Here are 9 crystals that contain hydrogen, each with its elastic constant C33, elastic constant C13 and bulk modulus. The numbers come from calculations with rev-vdW-DF2, run in VASP 6.6.1.

```
crystal          C33 (GPa)  C13 (GPa)  bulk modulus (GPa)
HS (P4_12_12)         17.7          8               11.49
HSe (P4_12_12)        18.7          9               12.16
GeH (P-3m1)           13.0          6               21.20
HO (P4_12_12)         29.6         10               23.38
CaH2O2 (P-3m1)        48.1         13               38.25
CdH2O2 (P-3m1)        54.7         23               48.21
Zn3H4O5 (P-3m1)       80.3         22               64.95
NiH2O2 (P-3m1)        68.1         29               65.49
HC (P-3m1)            28.2          3               80.96
```

HC has the highest bulk modulus in the table. The lowest belongs to HS. Crystals with a higher bulk modulus tend to have a higher elastic constant C33 as well. HC and CdH2O2 go against this tendency. HC has the higher bulk modulus, 80.96 GPa against 48.21 GPa. Yet its elastic constant C33 is lower, 28.2 GPa against 54.7 GPa.